## Volume per atom, density and band gap computed for crystals that contain caesium

For 6 crystals that contain caesium we compute the volume per atom, density and band gap with optB86b-vdW, using VASP, and collect the results in the table below. The mean atomic mass does not come from the calculations. It follows directly from the formula.

```
crystal          structure  volume per atom (Å³)  density (g/cm³)  mean atomic mass (u)  band gap (eV)
CsBr             CsCl type                38.852             4.55                 106.4          4.524
Cs4CdAsP               R3m                45.342             3.92                 107.1          0.602
CsF              rock salt                26.769             4.71                  76.0          5.457
CsInCl3   cubic perovskite                31.372             3.75                  70.8          0.000
CsTlCl3   cubic perovskite                33.115             4.45                  88.7          0.000
CsGaCl3   cubic perovskite                27.056             3.79                  61.8          0.000
```

The 3 crystals that contain chlorine have a mean band gap of 0.000 eV, the others one of 3.528 eV. The density and the band gap largely move together: where the density is higher, the band gap is usually larger too. CsTlCl3 and Cs4CdAsP depart from the trend. With a density of 4.45 g/cm³, CsTlCl3 exceeds Cs4CdAsP (3.92 g/cm³), yet the band gap of CsTlCl3, 0.000 eV, is smaller than that of Cs4CdAsP, 0.602 eV.